# Formation energy, mean nearest-neighbour distance and density of crystals that contain tellurium

The rows hold 11 crystals that contain tellurium. Their formation energy, mean nearest-neighbour distance and density are calculated values, obtained with MACE-MPA-0 in MACE 0.3.16.

```
crystal     structure  formation energy (eV/atom)  mean nearest-neighbour distance (Å)  density (g/cm³)
Sc8Te3SO8      P4/mmm                     -2.8893                               2.3125             4.75
Ba4Te3Se        Pm-3m                     -1.8481                               3.4946             4.92
SrMgTe2          R-3m                     -1.2661                               3.1037             4.81
Mg5CdTe6           Pm                     -0.8341                               2.8191             3.96
Zr6MnTe2        P-62m                     -0.5184                               2.8293             7.44
ZnTe         wurtzite                     -0.4971                               2.6885             5.36
NaBiTe2        P4/mmm                     -0.4563                               3.1540             6.27
Sn2TeS             Pm                     -0.3399                               2.7621             5.32
Sn4Te2SeS5         Cm                     -0.2941                               2.6759             4.95
HgPbTe2          R-3m                     -0.2066                               3.1425             8.60
Cu4Te2SeS        P3m1                     -0.0983                               2.3943             5.74
```

No crystal in the table exceeds Cu4Te2SeS in formation energy, at -0.0983 eV/atom. None falls below Sc8Te3SO8, at -2.8893 eV/atom. Density and formation energy go together, as a rule. A higher density mostly comes with a higher formation energy. Exceptions exist. Take Zr6MnTe2: its density, 7.44 g/cm³, is higher than that of Sn4Te2SeS5, 4.95 g/cm³. Yet its formation energy, -0.5184 eV/atom, is lower than that of Sn4Te2SeS5, -0.2941 eV/atom.